### Calculated volume per atom, formation energy, density and Poisson's ratio for crystals of space group Pm-3m that contain arsenic

I used Quantum ESPRESSO with LDA to calculate the volume per atom, formation energy, density and Poisson's ratio of the 7 crystals of space group Pm-3m that contain arsenic in this table.

```
crystal   volume per atom (Å³)  formation energy (eV/atom)  density (g/cm³)  Poisson's ratio
La4Sb3As                  31.6                      -1.303              6.5            0.269
La4SbAs3                  29.2                      -1.438              6.4            0.262
La4As3P                   27.5                      -1.542              6.1            0.258
La4AsP3                   26.6                      -1.549              5.6            0.257
Y4As3P                    22.7                      -1.645              5.6            0.229
Y4AsP3                    21.9                      -1.688              5.0            0.226
LaSc3As4                  21.7                      -1.331              5.5            0.251
```

On the whole, the density is higher where the Poisson's ratio is higher. I note LaSc3As4 against Y4As3P as an exception: the Poisson's ratio is 0.251 vs. 0.229, so the Poisson's ratio of LaSc3As4 is higher, while its density, 5.5 g/cm³, is lower than the 5.6 g/cm³ I get for Y4As3P. Mean Poisson's ratio: 0.242 for the 4 crystals that contain phosphorus, 0.261 for the others. The Poisson's ratio ranges from 0.226 for Y4AsP3 to 0.269 for La4Sb3As.